Density of states near the Fermi level and work function of films that contain selenium

Listed below are 7 films that contain selenium with their density of states near the Fermi level and work function, as obtained from r2SCAN calculations in VASP 6.6.1. These calculations were performed on structures that had already been relaxed at the PBEsol level.

\begin{tabular}{lrrrr}
\hline
crystal & crystal structure & film & DOS within 0.2 eV of the Fermi level (states/eV per atom) & work function (eV) \\
\hline
SbSe3(100) & P4/mmm & 8.7 Å & 0.4 & 4.61 \\
Ta2Se2O3(010) & – & 13 Å, Se at the surface & 0.4 & 4.40 \\
Co3Te4Se2(010) & – & 9 Å, Se at the surface & 0.8 & 5.13 \\
Ni3SeS2(001) & – & 14 Å, Se at the surface & 0.7 & 4.74 \\
TlNi2Se2(101) & I4/mmm & 11.0 Å & 0.8 & 4.95 \\
KNi2Se2(100) & I4/mmm & 5.8 Å & 1.1 & 3.83 \\
NiTeSe(11-20) & P3m1 & 9.3 Å & 0.4 & 4.87 \\
\hline
\end{tabular}

When the crystals are ordered by density of states near the Fermi level, the values of the work function show no clear trend. At the upper end of the range of work function lies Co3Te4Se2(010) with 5.13 eV. At the lower end lies KNi2Se2(100) with 3.83 eV.